Data on minimum optical phonon frequency and shear modulus for crystals of space group Cmmm

Calculations with PET-OMAD-S in UPET gave the minimum optical phonon frequency and shear modulus shown here for 14 crystals of space group Cmmm. The mean atomic mass is not a calculated result. It follows from the chemical formula.

```
crystal     min. optical phonon at Γ (cm⁻¹)  shear modulus (GPa)  mean atomic mass (u)
NbSi                                 -73.56                66.48                 60.50
Al3Pt5                                44.72                74.96                132.04
Li3BiSe4                              50.37                23.77                 68.21
HfWS4                                 51.55                33.75                 81.76
SrHfCu8Ge2                            55.95                49.17                 76.64
Al3Pd5                                57.61                67.03                 76.63
Hf4Si3Ge                              89.01                33.38                108.86
VW3                                   91.98               104.04                150.62
Hf4C3N                               118.39               169.93                 95.50
W3MoSi8                              122.60               166.22                 72.68
Hf4C3O                               125.26               150.40                 95.75
Al3Ni5                               134.70                88.78                 46.80
WSi3O8                               185.60               159.51                 33.01
VWSi4                                192.44               151.95                 57.85
```

The shear modulus is highest for Hf4C3N (169.93 GPa) and lowest for Li3BiSe4 (23.77 GPa). Where the minimum optical phonon frequency is higher, the shear modulus is mostly higher as well.

The tendency does not hold in every case. Compare Hf4Si3Ge and Al3Pt5: the former has the higher minimum optical phonon frequency (89.01 cm⁻¹ against 44.72 cm⁻¹), but its shear modulus is lower (33.38 GPa against 74.96 GPa). Minimum optical phonon frequency: 134.70 cm⁻¹ (Al3Ni5) against 118.39 cm⁻¹ (Hf4C3N). Shear modulus: 88.78 GPa (Al3Ni5) against 169.93 GPa (Hf4C3N). Here too the minimum optical phonon frequency of Al3Ni5 is higher and its shear modulus is lower, contrary to the tendency. The values Al3Ni5 88.78 GPa, Al3Pd5 67.03 GPa, Al3Pt5 74.96 GPa show that the shear modulus does not follow the group order in one direction. In the phonon frequencies listed here, a negative value represents an imaginary frequency, and an imaginary frequency means the structure is unstable in the given form.